## Table of Poisson's ratio and longitudinal speed of sound for crystals that contain arsenic

This table holds Poisson's ratio and longitudinal speed of sound for 16 crystals that contain arsenic, each obtained from PET-MAD-S 1.6 calculations run in UPET 0.3.1.

| crystal | structure | Poisson's ratio | longitudinal speed of sound (km/s) |
|---|---|---|---|
| Tl2SnAs2S6 | P-3 | 0.2902 | 3.136 |
| KSn2As2 | R-3m | 0.2870 | 3.474 |
| GaAuAsP | R3m | 0.3467 | 3.977 |
| AlIn2SbAs2 | I-4m2 | 0.2898 | 4.253 |
| CdSiAs2 | P3m1 | 0.3279 | 4.281 |
| AlIn5As5P | Pm | 0.2977 | 4.303 |
| Ga2InAs3 | P3m1 | 0.2599 | 4.410 |
| Ga2In2AsN3 | Pm | 0.3503 | 4.676 |
| Ga4SbAs2P | R3m | 0.2372 | 4.741 |
| Y2GaBAs4 | Pm | 0.2642 | 4.962 |
| Li4AsH | I4_1/a | 0.2687 | 5.021 |
| YAs | rock salt | 0.2167 | 5.138 |
| WAs2 | Cmc2_1 | 0.2166 | 5.195 |
| Al6Sb2As3P | P31m | 0.2608 | 5.474 |
| TaMo3As4 | P-6m2 | 0.2121 | 5.870 |
| Al8As5P3 | Cm | 0.2533 | 6.301 |

As a rule, the entries with higher Poisson's ratios show lower longitudinal speeds of sound. Compare Ga2In2AsN3 with KSn2As2: Poisson's ratio 0.3503 and 0.2870, longitudinal speed of sound 4.676 km/s and 3.474 km/s. Here the higher Poisson's ratio comes with the higher longitudinal speed of sound.